**Table of density of states near the Fermi level, mean nearest-neighbour distance and surface energy for films that contain aluminium**

For this table I ran GPAW with PBE on 6 films that contain aluminium and took their density of states near the Fermi level, mean nearest-neighbour distance and surface energy from the output.

<table>
<tr><th>crystal</th><th>crystal structure</th><th>film</th><th>DOS within 0.2 eV of the Fermi level (states/eV per atom)</th><th>mean nearest-neighbour distance (Å)</th><th>surface energy (J/m²)</th></tr>
<tr><td>AlRh(110)</td><td>CsCl type</td><td>12.7 Å</td><td>0.331</td><td>2.56</td><td>1.74</td></tr>
<tr><td>TiAl4Cu(010)</td><td>Amm2</td><td>5.9 Å</td><td>0.614</td><td>2.68</td><td>1.47</td></tr>
<tr><td>TaAl3(100)</td><td>I4/mmm</td><td>3.9 Å</td><td>1.014</td><td>2.68</td><td>2.00</td></tr>
<tr><td>TiNbAl4(010)</td><td>Amm2</td><td>5.9 Å</td><td>0.767</td><td>2.73</td><td>1.91</td></tr>
<tr><td>Al2In(10-10)</td><td>CdI2 type</td><td>13.3 Å</td><td>0.446</td><td>2.86</td><td>0.28</td></tr>
<tr><td>Al3In(100)</td><td>I4/mmm</td><td>10.5 Å</td><td>0.466</td><td>2.97</td><td>0.63</td></tr>
</table>

TaAl3(100) comes out on top in density of states near the Fermi level at 1.014 states/eV per atom, while AlRh(110) sits at the bottom with 0.331 states/eV per atom. There is a loose tendency for crystals with a higher density of states near the Fermi level to have a higher surface energy too. Compare Al3In(100) with AlRh(110). The density of states near the Fermi level of Al3In(100) is 0.466 states/eV per atom, that of AlRh(110) 0.331 states/eV per atom, but the surface energy of Al3In(100), 0.63 J/m², is lower than that of AlRh(110), 1.74 J/m².